Here the calculated maximum shift of a host atom and maximum gap near the Fermi level are shown for 8 point defects in crystals that contain gallium. The values come from r2SCAN calculations carried out in the unnamed plane-wave code.

```
crystal,crystal structure,defect,max. shift of a host atom (Å),max. gap near the Fermi level (eV)
Al2GaN3,Cmc2_1,"Ga-on-Al antisite (site 2 of 2), cell of 48 atoms",0.05,3.8
GaCuSiSe4,I-4,"Li interstitial, cell of 36 atoms",0.16,1.8
GaInO3,R-3,"In vacancy, cell of 39 atoms",0.21,1.8
GaCuO2,P6_3/mmc,"Cu vacancy, cell of 31 atoms",0.05,1.4
Ga3In2P3S3,Pmm2,"Ga vacancy (next to 4 P), cell of 32 atoms",0.32,1.4
Al5Ga3AsP7,R3m,"P vacancy (site 3 of 7), cell of 47 atoms",0.45,0.6
YGa2N3,P3m1,"N interstitial, cell of 25 atoms",0.43,0.5
Al3Ga3Bi2As4,Cm,"As interstitial, cell of 49 atoms",2.06,0.2
```

Across most of the table, the crystals with a larger maximum shift of a host atom are the ones with a smaller maximum gap near the Fermi level. One exception is the In vacancy in GaInO3 compared with the Cu vacancy in GaCuO2: its maximum shift of a host atom is larger, 0.21 Å against 0.05 Å, but its maximum gap near the Fermi level of 1.8 eV is larger than the 1.4 eV of the Cu vacancy in GaCuO2.